The defect formation energy, maximum shift of a host atom and outward shift of the neighbours shown here for 11 point defects in crystals that contain arsenic were not measured but calculated, with PBEsol as implemented in the unnamed code.

| crystal | crystal structure | defect | defect formation energy (eV) | max. shift of a host atom (Å) | mean outward shift of neighbours (Å) |
|---|---|---|---|---|---|
| Al2Ga4As3P3 | P1 | Ga-on-Al antisite (next to 1 As and 3 P), cell of 36 atoms | 0.3 | 0.0 | -0.003 |
| Al2Ga4AsP5 | Pmm2 | Ga-on-P antisite (site 2 of 5), cell of 48 atoms | 2.6 | 0.1 | 0.083 |
| Sr2Au2AsP | P-6m2 | Au vacancy (next to 3 P), cell of 23 atoms | 1.0 | 0.1 | 0.018 |
| In4SbAsP2 | Pmm2 | P-on-In antisite (next to 1 As, 2 P and 1 Sb), cell of 32 atoms | 1.9 | 0.2 | -0.129 |
| In7Sb2As5 | Immm | In vacancy (site 2 of 4), cell of 27 atoms | 1.8 | 0.2 | 0.106 |
| BaHfAs2 | R-3m | As vacancy, cell of 27 atoms | 2.7 | 0.3 | 0.285 |
| Al2Ga2Sb3As | R3m | Ga vacancy (next to 4 Sb), cell of 31 atoms | 1.9 | 0.4 | -0.329 |
| In6As5P | Cm | In vacancy (site 3 of 6), cell of 35 atoms | 3.2 | 0.4 | -0.416 |
| Al6Sb3AsP2 | Pmm2 | Al vacancy (site 6 of 6), cell of 47 atoms | 3.0 | 0.5 | -0.265 |
| AlIn4As2P3 | R3m | P vacancy (next to 4 In), cell of 29 atoms | 2.2 | 0.6 | -0.326 |
| Ga4In3Sb6As | Cm | Sb vacancy (site 2 of 6), cell of 27 atoms | 2.1 | 1.1 | -0.408 |

A tendency was apparent for the maximum shift of a host atom to be smaller in crystals whose outward shift of the neighbours was larger. An exception to this tendency was the As vacancy in BaHfAs2: its outward shift of the neighbours was larger than that of the Ga-on-Al antisite in Al2Ga4As3P3 (0.285 Å against -0.003 Å), yet its maximum shift of a host atom was larger (0.3 Å against 0.0 Å). The outward shift of the neighbours was almost equal for the In vacancy in In6As5P (-0.416 Å) and the Sb vacancy in Ga4In3Sb6As (-0.408 Å), whereas the maximum shift of a host atom was 0.4 Å for the former and 1.1 Å for the latter. The defects carried no charge, and their energies were referenced to the pure elements as the source and sink of atoms.